For 11 point defects in crystals that contain zinc the maximum gap near the Fermi level and maximum atomic spin moment were computed with PBE, using Quantum ESPRESSO, and the results are listed below.

<table>
<tr><th>crystal</th><th>crystal structure</th><th>defect</th><th>max. gap near the Fermi level (eV)</th><th>max. spin moment of an atom (μB)</th></tr>
<tr><td>MgZnH4O4</td><td>–</td><td>Li-doped, sheet, cell of 40 atoms</td><td>2.58</td><td>0.0</td></tr>
<tr><td>ZnCdSn2O6</td><td>R3</td><td>In-doped, cell of 40 atoms</td><td>1.05</td><td>0.1</td></tr>
<tr><td>Li6ZnO4</td><td>P4_2/nmc</td><td>Zn-on-Li antisite (site 2 of 2), cell of 44 atoms</td><td>2.76</td><td>0.1</td></tr>
<tr><td>MgZnW2O8</td><td>P2</td><td>Nb-doped, cell of 24 atoms</td><td>3.05</td><td>0.1</td></tr>
<tr><td>V2Zn3O8</td><td>Cmce</td><td>Al-doped, cell of 26 atoms</td><td>2.70</td><td>0.2</td></tr>
<tr><td>MgZnO2</td><td>Cm</td><td>Zn vacancy (site 2 of 3), cell of 35 atoms</td><td>2.08</td><td>0.3</td></tr>
<tr><td>MgZn5S6</td><td>P3m1</td><td>P-doped, cell of 36 atoms</td><td>1.68</td><td>0.3</td></tr>
<tr><td>MgZnSi2N4</td><td>P2_1</td><td>6.25% C</td><td>2.44</td><td>0.3</td></tr>
<tr><td>Zn3Ga2O6</td><td>R3m</td><td>5.56% N</td><td>0.90</td><td>0.4</td></tr>
<tr><td>Zn3BeO4</td><td>Cm</td><td>16.7% Cu</td><td>0.64</td><td>0.5</td></tr>
<tr><td>ZnCoO3</td><td>R-3</td><td>O interstitial, cell of 41 atoms</td><td>0.51</td><td>0.7</td></tr>
</table>

The maximum atomic spin moment is largest for the O interstitial in ZnCoO3, with 0.7 μB, and smallest for Li-doped MgZnH4O4, with 0.0 μB. On the whole, the maximum atomic spin moment goes down as the maximum gap near the Fermi level goes up: where the maximum gap near the Fermi level is larger, the maximum atomic spin moment is usually smaller. MgZnSi2N4 with 6.25% C goes against this. Its maximum gap near the Fermi level is larger than that of In-doped ZnCdSn2O6 (2.44 eV against 1.05 eV), yet its maximum atomic spin moment is larger (0.3 μB against 0.1 μB). Li-doped MgZnH4O4 and the Zn-on-Li antisite in Li6ZnO4 break the pattern as well. Although the Zn-on-Li antisite in Li6ZnO4 has the larger maximum gap near the Fermi level (2.76 eV, compared with 2.58 eV for Li-doped MgZnH4O4), its maximum atomic spin moment of 0.1 μB is larger than the 0.0 μB of Li-doped MgZnH4O4.